Calculated transverse speed of sound and density of states near the Fermi level of crystals that contain yttrium

The transverse speed of sound and density of states near the Fermi level of 13 crystals that contain yttrium are shown below. They were computed with GPAW at the r2SCAN level. The column for mean atomic mass is taken from the formula of each crystal. It is not a calculated result.

```json
[
  {"crystal": "YSe", "structure": "zinc blende", "transverse speed of sound (km/s)": 1.449, "mean atomic mass (u)": 83.9, "DOS within 0.2 eV of the Fermi level (states/eV per atom)": 0.54},
  {"crystal": "YSn3", "structure": "Cu3Au type", "transverse speed of sound (km/s)": 1.652, "mean atomic mass (u)": 111.3, "DOS within 0.2 eV of the Fermi level (states/eV per atom)": 0.52},
  {"crystal": "YIn3", "structure": "Cu3Au type", "transverse speed of sound (km/s)": 1.984, "mean atomic mass (u)": 108.3, "DOS within 0.2 eV of the Fermi level (states/eV per atom)": 0.45},
  {"crystal": "YAg", "structure": "CsCl type", "transverse speed of sound (km/s)": 2.121, "mean atomic mass (u)": 98.4, "DOS within 0.2 eV of the Fermi level (states/eV per atom)": 0.59},
  {"crystal": "YZn", "structure": "R-3m", "transverse speed of sound (km/s)": 2.201, "mean atomic mass (u)": 77.1, "DOS within 0.2 eV of the Fermi level (states/eV per atom)": 0.95},
  {"crystal": "YCd", "structure": "CsCl type", "transverse speed of sound (km/s)": 2.238, "mean atomic mass (u)": 100.7, "DOS within 0.2 eV of the Fermi level (states/eV per atom)": 0.86},
  {"crystal": "YPt2", "structure": "cubic Laves", "transverse speed of sound (km/s)": 2.326, "mean atomic mass (u)": 159.7, "DOS within 0.2 eV of the Fermi level (states/eV per atom)": 0.52},
  {"crystal": "YPd3", "structure": "Cu3Au type", "transverse speed of sound (km/s)": 2.434, "mean atomic mass (u)": 102.0, "DOS within 0.2 eV of the Fermi level (states/eV per atom)": 0.39},
  {"crystal": "YSb", "structure": "rock salt", "transverse speed of sound (km/s)": 2.620, "mean atomic mass (u)": 105.3, "DOS within 0.2 eV of the Fermi level (states/eV per atom)": 0.11},
  {"crystal": "YS", "structure": "rock salt", "transverse speed of sound (km/s)": 3.234, "mean atomic mass (u)": 60.5, "DOS within 0.2 eV of the Fermi level (states/eV per atom)": 0.44},
  {"crystal": "YP", "structure": "rock salt", "transverse speed of sound (km/s)": 3.862, "mean atomic mass (u)": 59.9, "DOS within 0.2 eV of the Fermi level (states/eV per atom)": 0.07},
  {"crystal": "YAl3", "structure": "Cu3Au type", "transverse speed of sound (km/s)": 4.315, "mean atomic mass (u)": 42.5, "DOS within 0.2 eV of the Fermi level (states/eV per atom)": 0.28},
  {"crystal": "YB6", "structure": "Pm-3m", "transverse speed of sound (km/s)": 4.983, "mean atomic mass (u)": 22.0, "DOS within 0.2 eV of the Fermi level (states/eV per atom)": 0.12}
]
```

The table shows a tendency. The higher the transverse speed of sound, the lower the density of states near the Fermi level, in most cases. YCd goes against this tendency when set beside YSn3. Its transverse speed of sound is higher (2.238 km/s against 1.652 km/s). Its density of states near the Fermi level is higher (0.86 states/eV per atom against 0.52 states/eV per atom). The lowest transverse speed of sound is found for YSe, with 1.449 km/s. The highest is found for YB6, with 4.983 km/s.